For 12 films that contain sulfur, minimum direct gap, electron affinity and ionisation energy were computed at the PBEsol level with VASP, as listed below.

```
crystal	crystal structure	film	minimum direct gap (eV)	electron affinity (eV)	ionisation energy (eV)
CdHg2Te2S(010)	–	14 Å, S at the surface	0.164	5.1	5.272
NaInS2(11-20)	R-3m	3.8 Å	2.619	3.2	5.835
CdS(11-20)	wurtzite	6.2 Å	2.045	4.0	6.087
MgS(10-10)	wurtzite	10.5 Å	3.191	3.2	6.440
PdPtSe2S2(001)	P2_1/c	5.6 Å	0.787	4.5	5.194
Hg2TeS(11-20)	R3m	6.6 Å	0.764	4.5	5.216
Na2AgH3S3(100)	–	11 Å, Ag at the surface	1.680	4.0	5.688
MgHg4S5(100)	I-4m2	8.3 Å	0.945	4.7	5.681
Pb5Se4S(110)	I4/mmm	9.1 Å	0.669	3.8	4.433
BaCu2S2(100)	I4/mmm	3.9 Å	0.418	1.9	2.297
PbS(11-20)	NiAs type	12.2 Å	0.667	3.8	4.337
GePbSeS(100)	Pmn2_1	8.1 Å	0.850	3.8	4.640
```

Crystals with a larger minimum direct gap mostly have a higher ionisation energy as well. The trend breaks for Pb5Se4S(110) and CdHg2Te2S(010). Although the minimum direct gap of Pb5Se4S(110) is larger, at 0.669 eV against 0.164 eV, its ionisation energy of 4.433 eV is lower than the 5.272 eV of CdHg2Te2S(010). The ionisation energy ranges from 2.297 eV for BaCu2S2(100) to 6.440 eV for MgS(10-10).